For 9 point defects in crystals that contain barium we computed the maximum shift of a host atom, gap between filled and empty levels and outward shift of the neighbours with PBEsol in GPAW 26.7.0, and the results are collected in the table.

| crystal | crystal structure | defect | max. shift of a host atom (Å) | gap between filled and empty levels (eV) | mean outward shift of neighbours (Å) |
|---|---|---|---|---|---|
| BaSnF4 | – | Sn vacancy, sheet, cell of 23 atoms | 0.50 | 1.4 | 0.19 |
| Ba2ZnMoO6 | Fm-3m | Zn-on-Mo antisite, cell of 40 atoms | 0.14 | 0.0 | 0.14 |
| BaSrPI | R3m | Ba vacancy, cell of 27 atoms | 0.14 | 0.2 | 0.13 |
| BaSe | I4/mmm | Ba vacancy, −0.75% biaxial strain in the (001) plane, cell of 31 atoms | 0.14 | 0.0 | 0.13 |
| BaI2 | P-62m | Ba vacancy (site 2 of 2), cell of 26 atoms | 0.31 | 0.0 | 0.09 |
| BaLiH3 | cubic perovskite | H vacancy, cell of 39 atoms | 0.06 | 0.0 | 0.06 |
| BaSrZrGeO6 | F-43m | Sr-on-Ba antisite, cell of 40 atoms | 0.03 | 4.1 | -0.03 |
| BaSrGa4Te8 | C2 | Te vacancy (site 2 of 4), cell of 27 atoms | 0.40 | 0.4 | -0.28 |
| BaGa4Se7 | Pc | Ga vacancy (site 1 of 4), cell of 23 atoms | 0.93 | 0.0 | -0.37 |

The Sn vacancy in BaSnF4 has the largest outward shift of the neighbours in the table, at 0.19 Å, and the Ga vacancy in BaGa4Se7 has the smallest outward shift of the neighbours, at -0.37 Å. We looked for a trend between the outward shift of the neighbours and the maximum shift of a host atom here and found none worth stating.